# Volume per atom and band gap of crystals of space group R3

For 8 crystals of space group R3, we calculated the volume per atom and band gap with PBEsol in VASP 6.6.1, and the results are collected in the table below. Only the mean atomic mass is derived from the formula, not from the calculations.

| crystal | mean atomic mass (u) | volume per atom (Å³) | band gap (eV) |
|---|---|---|---|
| Sc3Al4GaO12 | 25.2 | 9.6 | 4.6 |
| Al3Ga3WO12 | 35.0 | 9.6 | 3.0 |
| LuAlGa2S6 | 53.4 | 19.1 | 1.3 |
| AlGa5Sb3N3 | 65.2 | 18.6 | 0.0 |
| AlGa5Sb3P3 | 69.5 | 24.3 | 0.0 |
| MnCdAu2Cl6 | 77.4 | 23.1 | 1.2 |
| MnRu3Ge4 | 81.1 | 13.8 | 0.0 |
| Pd4Te5Se3 | 108.4 | 22.0 | 0.0 |

There is a clear tendency for the band gap to be smaller in crystals whose mean atomic mass is higher. Exceptions do occur. MnCdAu2Cl6 has a higher mean atomic mass than AlGa5Sb3N3 (77.4 u against 65.2 u), yet its band gap is larger (1.2 eV against 0.0 eV).